Using GPAW with HSE06@PBE, we computed the minimum direct gaps of 9 crystals of four elements. The table summarizes the results. Before these calculations, the crystal structures were relaxed with PBEsol. Mean atomic masses come from the chemical formulas, not from the calculations.

| crystal | minimum direct gap (eV) | mean atomic mass (u) |
|---|---|---|
| MgCd2Te2Se (P3m1) | 1.630 | 97 |
| Ca6SbPN2 (P4/mmm) | 1.556 | 42 |
| Li3TaNb2O9 (Cmmm) | 3.985 | 35 |
| KLaHf2O6 (Amm2) | 5.735 | 63 |
| ZnSiCS (P3m1) | 3.301 | 34 |
| YTaSi2O8 (I-4m2) | 5.711 | 38 |
| BaMgC2O6 (R-3m) | 6.261 | 28 |
| LaLuTa2O8 (C2) | 5.999 | 67 |
| Na3TaNb2O9 (Amm2) | 4.424 | 39 |

The largest minimum direct gap in the table belongs to BaMgC2O6 (6.261 eV), the smallest to Ca6SbPN2 (1.556 eV). Comparing minimum direct gap with mean atomic mass across the table reveals no clear pattern. Taken as a group, the 6 crystals that contain oxygen have a mean minimum direct gap of 5.353 eV, while the others have one of 2.162 eV.